For 6 crystals of space group I4/mmm, the minimum direct gaps were calculated with AM05 in Quantum ESPRESSO 7.5 and collected in the table below. The crystal structures had been relaxed beforehand with r2SCAN. Unlike the other columns, the mean atomic mass was derived from the formula rather than calculated.

```
crystal  mean atomic mass (u)  minimum direct gap (eV)
K4Br2O                  47.46                      1.1
CaO2                    24.03                      3.0
KAgO                    54.32                      1.7
Ca2ZnH6                 16.84                      2.0
NaAgO                   48.95                      1.4
BaCu2S2                 65.71                      0.4
```

A higher mean atomic mass mostly went together with a smaller minimum direct gap. An exception was KAgO: its mean atomic mass of 54.32 u was higher than the 47.46 u of K4Br2O, yet its minimum direct gap, 1.7 eV, was larger than that of K4Br2O, 1.1 eV.